This section reports the band gaps of 9 crystals that contain yttrium. The values were calculated with CP2K, using rev-vdW-DF2. All structures were relaxed beforehand with r2SCAN, and these geometries were kept for the present calculations. Mean atomic masses were derived from the formulas and are not outputs of the calculations.

```
crystal,structure,mean atomic mass (u),band gap (eV)
LuYAl2O6,R32,41.38,5.26
Y2Si2O7,P2_1/c,31.45,4.90
Cs2YAgF6,Fm-3m,57.66,3.15
YScGa4N6,Cm,41.40,2.58
YGaN2,C2/m,46.66,1.57
YInN2,C2/m,57.94,1.18
Y3AlInN5,Imm2,47.86,0.91
Y3ZrN4,Cmmm,51.75,0.00
YRh2Ge2,I4/mmm,88.00,0.00
```

For the subset of 5 crystals that contain nitrogen, the average band gap amounts to 1.25 eV, whereas the other crystals average 3.33 eV. An inverse relation between band gap and mean atomic mass is observed: a larger band gap mostly goes with a lower mean atomic mass. A counterexample is Cs2YAgF6, whose band gap (3.15 eV) is larger than that of YGaN2 (1.57 eV) but whose mean atomic mass (57.66 u) is higher than the value for YGaN2 (46.66 u). Similarly, the results for YInN2 and Y3ZrN4 do not fit the tendency. With 1.18 eV and 0.00 eV, respectively, the band gap is larger for YInN2, but the mean atomic mass of YInN2, 57.94 u, is higher than that of Y3ZrN4, 51.75 u.